**Calculated density and mean nearest-neighbour distance of crystals that contain zinc**

Values of density and mean nearest-neighbour distance were computed with PET-MAD-S 1.6 in UPET 0.3.1 for 11 crystals that contain zinc. They are listed below. The column of mean atomic mass is derived from the formula of each crystal rather than calculated.

```
crystal       structure  density (g/cm³)  mean nearest-neighbour distance (Å)  mean atomic mass (u)
ZnPd3          P6_3/mmc             11.0                               2.7188                  96.2
ZnPbS2             R-3m              6.7                               2.6812                  84.2
Zn3CdO4              Pm              6.0                               1.9869                  46.6
ZnCu2GeTeSe3         P1              5.7                               2.4326                  78.7
ZnGeAs2             R3m              5.2                               2.4220                  72.0
Zn4TeSeS2            Pm              4.9                               2.3938                  66.5
Mg3Zn5Te8            Cm              4.9                               2.6745                  88.8
MgZn2O3           I-4m2              4.8                               1.9699                  33.8
MgZn2O3          Cmc2_1              4.8                               1.9669                  33.8
ZrZn2Cu4GeS8       Amm2              4.4                               2.2960                  50.3
ZnCN2              R-3m              4.1                               1.4611                  26.4
```

For most crystals in the table, a larger mean nearest-neighbour distance corresponds to a higher density. One exception is Mg3Zn5Te8. Its mean nearest-neighbour distance is larger than that of Zn3CdO4 (2.6745 Å against 1.9869 Å), but its density, 4.9 g/cm³, is lower than that of Zn3CdO4, 6.0 g/cm³. ZnPd3 and Mg3Zn5Te8 differ little in mean nearest-neighbour distance (2.7188 Å against 2.6745 Å) but clearly in density (11.0 g/cm³ against 4.9 g/cm³). The density ranges from 4.1 g/cm³ for ZnCN2 to 11.0 g/cm³ for ZnPd3.